# Table of volume per atom, lattice parameter c and formation energy for crystals of space group P-31c that contain fluorine

This section reports the volume per atom, lattice parameter c and formation energy of 11 crystals of space group P-31c that contain fluorine. The values were calculated with VASP, using PBE+U. Unlike the other columns, the mean atomic mass is obtained directly from the composition.

| crystal | mean atomic mass (u) | volume per atom (Å³) | c (Å) | formation energy (eV/atom) |
|---|---|---|---|---|
| NaMgFeF6 | 24.1 | 12.1 | 8.96 | -3.12 |
| FeAgPtF6 | 52.5 | 14.2 | 9.14 | -1.73 |
| LiCrPtF6 | 40.9 | 12.3 | 9.43 | -2.37 |
| CdCoAgF6 | 43.7 | 14.2 | 9.44 | -2.05 |
| CrCuPtF6 | 47.2 | 13.5 | 9.56 | -1.90 |
| CrCdCuF6 | 38.0 | 13.7 | 9.59 | -2.42 |
| NaCaVF6 | 25.3 | 14.2 | 9.64 | -3.55 |
| CaNiAgF6 | 35.6 | 14.3 | 9.74 | -2.62 |
| SrNiAgF6 | 40.9 | 15.6 | 10.35 | -2.63 |
| SrMgCoF6 | 31.6 | 14.5 | 10.46 | -3.49 |
| BaNaFeF6 | 36.7 | 16.9 | 10.83 | -3.31 |

A broad positive relation between lattice parameter c and volume per atom is observed: a larger lattice parameter c mostly goes with a larger volume per atom. This does not hold for CrCuPtF6 compared with FeAgPtF6. With a larger lattice parameter c, 9.56 Å versus 9.14 Å, CrCuPtF6 nonetheless has a smaller volume per atom, 13.5 Å³ versus 14.2 Å³. The volumes per atom range from 12.1 Å³ for NaMgFeF6 to 16.9 Å³ for BaNaFeF6.